For 9 crystals of space group P-6m2 that contain selenium the mean nearest-neighbour distance and density were computed with PET-OMAD-S, using UPET, and the results are listed below. The average atomic mass is just a consequence of the composition, so it is not an output of the calculations.

| crystal | mean nearest-neighbour distance (Å) | density (g/cm³) | mean atomic mass (u) |
|---|---|---|---|
| Li6SeC | 2.1845 | 2.108 | 16.58 |
| Cd4P2Se | 2.4973 | 5.197 | 84.37 |
| Cd4As2Se | 2.5731 | 5.581 | 96.92 |
| Cu2TeSe | 2.5863 | 7.634 | 83.42 |
| Na2LiCuSe2 | 2.6308 | 3.851 | 45.73 |
| TaInSe2 | 2.6663 | 8.233 | 113.43 |
| Cd4Sb2Se | 2.7183 | 5.538 | 110.30 |
| Ca2SeS | 2.8081 | 2.721 | 47.80 |
| Cs2YAsSe | 3.1162 | 3.896 | 101.72 |

In most cases, a crystal whose density is higher also has a mean atomic mass that is higher. An example that does not fit is Cu2TeSe against Cs2YAsSe: 7.634 g/cm³ against 3.896 g/cm³ in density, but 83.42 u against 101.72 u in mean atomic mass, so the mean atomic mass of Cu2TeSe is lower. Cs2YAsSe ends up less dense even though its atoms weigh more on average. They are simply spread out more, with a volume per atom of 43.35 Å³ against 18.14 Å³ for Cu2TeSe. Because density is mean atomic mass over volume per atom, this is enough to put Cs2YAsSe below Cu2TeSe.